## Crystals with the half-Heusler structure, Young's modulus and mean nearest-neighbour distance

7 crystals with the half-Heusler structure, Young's modulus and mean nearest-neighbour distance. All values calculated with PET-OMat-S in UPET 0.3.1.

<table>
<tr><th>crystal</th><th>Young's modulus (GPa)</th><th>mean nearest-neighbour distance (Å)</th></tr>
<tr><td>BaSrGe</td><td>26.18</td><td>3.4175</td></tr>
<tr><td>MgAuSb</td><td>45.24</td><td>2.8264</td></tr>
<tr><td>HfPdGe</td><td>141.14</td><td>2.6581</td></tr>
<tr><td>TaAlPt</td><td>179.88</td><td>2.6260</td></tr>
<tr><td>MnPtP</td><td>57.36</td><td>2.5348</td></tr>
<tr><td>PdRuGe</td><td>145.72</td><td>2.5116</td></tr>
<tr><td>VCoSi</td><td>245.93</td><td>2.3471</td></tr>
</table>

As a tendency, mean nearest-neighbour distance is smaller in crystals whose Young's modulus is higher. Against the tendency: Young's modulus 141.14 GPa for HfPdGe and 57.36 GPa for MnPtP, mean nearest-neighbour distance 2.6581 Å and 2.5348 Å. The mean nearest-neighbour distance of HfPdGe is thus larger despite its higher Young's modulus. Mean nearest-neighbour distance: maximum 3.4175 Å (BaSrGe), minimum 2.3471 Å (VCoSi).